For 13 crystals that contain nitrogen we compute the c-axis product of resistivity and mean free path, electron mean free path at 300 K and minimum optical phonon frequency with r2SCAN, using the unnamed code, and collect the results in the table below.

| crystal | structure | c-axis product of resistivity and mean free path (×10⁻¹⁶ Ω m²) | electron mean free path at 300 K (nm) | min. optical phonon at Γ (cm⁻¹) |
|---|---|---|---|---|
| TiNb2N3 | P-6m2 | 115.2 | 6 | 161.99 |
| TiVCN | P3m1 | 13.9 | 9 | 256.54 |
| ZrHfCN | P4/mmm | 10.7 | 9 | 184.59 |
| ScHfN2 | R-3m | 10.3 | 10 | 182.72 |
| HfTiN2 | P-6m2 | 8.5 | 7 | 186.04 |
| ZrHfCN | P3m1 | 8.3 | 5 | 159.00 |
| HfTaN2 | P-6m2 | 8.2 | 5 | 111.88 |
| Zr2HfN3 | P-3m1 | 8.1 | 5 | 119.76 |
| ZrTaN2 | P-6m2 | 7.8 | 5 | 136.85 |
| VWN2 | P-6m2 | 7.1 | 5 | 212.15 |
| ZrHfN2 | P-6m2 | 6.9 | 8 | 151.00 |
| TiTaN2 | P-6m2 | 6.7 | 4 | 172.96 |
| ZrTiN2 | P4/mmm | 6.4 | 3 | 224.16 |

A longer electron mean free path at 300 K tends to go with a larger c-axis product of resistivity and mean free path in this table. Compare ZrHfN2 with ZrHfCN (P3m1). The electron mean free path at 300 K of ZrHfN2 is longer (8 nm against 5 nm), while its c-axis product of resistivity and mean free path is smaller (6.9 ×10⁻¹⁶ Ω m² against 8.3 ×10⁻¹⁶ Ω m²). The c-axis product of resistivity and mean free path spans a range from 6.4 ×10⁻¹⁶ Ω m² for ZrTiN2 to 115.2 ×10⁻¹⁶ Ω m² for TiNb2N3. In the series TiTaN2 6.7 ×10⁻¹⁶ Ω m², ZrTaN2 7.8 ×10⁻¹⁶ Ω m², HfTaN2 8.2 ×10⁻¹⁶ Ω m², one element descends its group and the c-axis product of resistivity and mean free path climbs with every substitution.